## Table of elastic constant C12, formation energy and lattice parameter a for crystals of space group Pm-3n that contain platinum

We calculated the elastic constant C12, formation energy and lattice parameter a of 6 crystals of space group Pm-3n that contain platinum. The method was PBEsol, and the program was VASP 6.6.1. The results are in the table.

```
crystal,C12 (GPa),formation energy (eV/atom),a (Å)
V3Pt,145.2,-0.4535,4.75
Al3Pt,115.5,-0.5277,4.94
PtMo3,171.4,-0.1352,4.96
Ti3Pt,120.3,-0.6785,4.98
PtW3,174.4,-0.0029,4.99
Nb3Pt,131.8,-0.4273,5.13
```

The highest elastic constant C12 belonged to PtW3. It came to 174.4 GPa. The lowest belonged to Al3Pt, at 115.5 GPa. Formation energy and elastic constant C12 tended to rise together. A higher formation energy usually came with a higher elastic constant C12. Al3Pt went against this. Its formation energy was higher than that of Ti3Pt (-0.5277 eV/atom against -0.6785 eV/atom). Yet its elastic constant C12 was lower: 115.5 GPa against 120.3 GPa.